The 12 films with (100) faces in the table are listed with their density of states near the Fermi level and work function. These were obtained from calculations with LDA in SIESTA 5.4.2. The crystal structures had been relaxed with PBEsol beforehand.

```
crystal         crystal structure                     film  DOS within 0.2 eV of the Fermi level (states/eV per atom)  work function (eV)
Mn2Au5(100)                  C2/m                   13.5 Å                                                       0.42                4.88
CoNiSi2(100)               Pmn2_1                    6.3 Å                                                       0.51                4.80
TaSiAs(100)                P4/nmm                    8.7 Å                                                       0.47                4.68
HfCoNiSi2(100)              I-4m2                    7.4 Å                                                       0.76                4.45
Mn2Ga5(100)                P4/mbm                   13.0 Å                                                       0.48                4.30
Al4Ag(100)                   C2/m                    8.2 Å                                                       0.32                4.11
CaCo2Si2(100)                   –  10 Å, Co at the surface                                                       0.66                3.99
WMo(100)                     Cmmm                    4.7 Å                                                       1.95                3.89
BaPd2As2(100)              I4/mmm                    8.9 Å                                                       0.39                3.66
Ta2W(100)                    Fmmm                    6.4 Å                                                       1.48                3.59
CaAg(100)                    Cmcm                    4.0 Å                                                       0.41                2.44
Ba2Ca5(100)                  C2/m                    6.6 Å                                                       1.30                1.46
```

The work function ranges from 1.46 eV for Ba2Ca5(100) to 4.88 eV for Mn2Au5(100). The work function does not follow the density of states near the Fermi level in any evident way in this table. For the 3 crystals that contain calcium, the work function averages 2.63 eV, compared with 4.26 eV for all others.